### Maximum atomic spin moment and maximum gap near the Fermi level of point defects in crystals that contain scandium

Calculated maximum atomic spin moment and maximum gap near the Fermi level for 16 point defects in crystals that contain scandium. Method LDA, program SIESTA 5.4.2. Crystal structures were relaxed with r2SCAN before these calculations.

```
crystal     crystal structure                                      defect  max. spin moment of an atom (μB)  max. gap near the Fermi level (eV)
Sc2AsPO8                I-4m2  Sc vacancy (site 1 of 2), cell of 35 atoms                               0.5                               3.740
Sc2AlInO6                  R3                In vacancy, cell of 39 atoms                               0.5                               3.547
ScTaO4                   P2/c                Sc vacancy, cell of 23 atoms                               0.8                               3.539
ScInO3                    R-3                Sc vacancy, cell of 39 atoms                               0.5                               2.808
MgScGaO4                  R3m                Sc vacancy, cell of 27 atoms                               0.6                               2.679
Sc2SiGeO7                  Cm                                     14.3% N                               0.7                               2.632
SrSc2O4                  Cmcm                Sc vacancy, cell of 41 atoms                               0.7                               2.563
ScZrTaO6               P4_2nm                Ta vacancy, cell of 35 atoms                               1.0                               2.470
ScAlN2                    R3m                Al vacancy, cell of 27 atoms                               0.7                               2.160
ScAl2Ga3N6                 Cm                                     8.33% C                               0.6                               2.005
MgSc2GeO6              P2_1/c                   P-doped, cell of 40 atoms                               0.6                               1.891
ScZn3GaO6                 R3m  Zn vacancy (site 3 of 3), cell of 32 atoms                               0.4                               1.859
Sc2TaNbO8                  P2           Nb interstitial, cell of 25 atoms                               0.5                               1.852
ScInN2                 Pmc2_1                In vacancy, cell of 31 atoms                               0.6                               1.327
ScAl2InN4                P3m1                In vacancy, cell of 31 atoms                               0.6                               1.117
Sc3Al4GaN8                 Cm   N vacancy (site 4 of 8), cell of 31 atoms                               0.2                               0.858
```

Of all entries, the Sc vacancy in Sc2AsPO8 has the largest maximum gap near the Fermi level and the N vacancy in Sc3Al4GaN8 the smallest (3.740 eV and 0.858 eV). No clear relation between maximum atomic spin moment and maximum gap near the Fermi level in this table. Mean maximum gap near the Fermi level: 2.689 eV for the 11 crystals that contain oxygen, 1.493 eV for the others.